Computed maximum zone-centre phonon frequency without LO shift, mean nearest-neighbour distance and density across crystals of two elements

We report here the maximum zone-centre phonon frequency without LO shift, mean nearest-neighbour distance and density of 18 crystals of two elements. Each value comes from a PET-MAD-S 1.6+D3(BJ) calculation run in UPET 0.3.1.

```
crystal    structure  max. phonon at Γ, no LO shift (cm⁻¹)  mean nearest-neighbour distance (Å)  density (g/cm³)
HfS2       CdI2 type                                   324                                 2.54              6.0
Sb2Se3          R-3m                                   211                                 2.83              5.9
InSb     zinc blende                                   179                                 2.82              5.7
BaSe       rock salt                                   113                                 3.30              5.0
MoS2             R3m                                   437                                 2.40              5.0
InS              R3m                                   304                                 2.52              4.7
Te2C            Pbcn                                  1097                                 1.91              4.5
RbI        CsCl type                                    69                                 3.79              4.2
As2S3           R-3m                                   340                                 2.52              4.0
Al2O3           R-3c                                   754                                 1.85              4.0
GaS             C2/m                                   386                                 2.33              3.9
AlAs     zinc blende                                   359                                 2.45              3.7
SnO2          P6_222                                   924                                 1.92              3.7
MgO        rock salt                                   419                                 2.09              3.7
AlSe           P-6m2                                   456                                 2.45              3.5
RbN3          P4/mmm                                  2165                                 1.65              2.8
P2S3             P-1                                   476                                 2.12              2.3
CaC2            C2/m                                  1929                                 1.69              2.2
```

Of all entries, CaC2 shows the lowest density, 2.2 g/cm³, and HfS2 the highest, 6.0 g/cm³. There is a general tendency for the density to be lower in crystals whose maximum zone-centre phonon frequency without LO shift is higher.

Not every pair follows the rule. For Te2C the maximum zone-centre phonon frequency without LO shift is 1097 cm⁻¹ and for AlAs it is 359 cm⁻¹, yet the density of Te2C (4.5 g/cm³) is higher than that of AlAs (3.7 g/cm³). The same kind of deviation is seen between HfS2 and RbI. The maximum zone-centre phonon frequency without LO shift of HfS2 is higher than that of RbI (324 cm⁻¹ and 69 cm⁻¹), and yet the density of HfS2 is higher, at 6.0 g/cm³ against 4.2 g/cm³.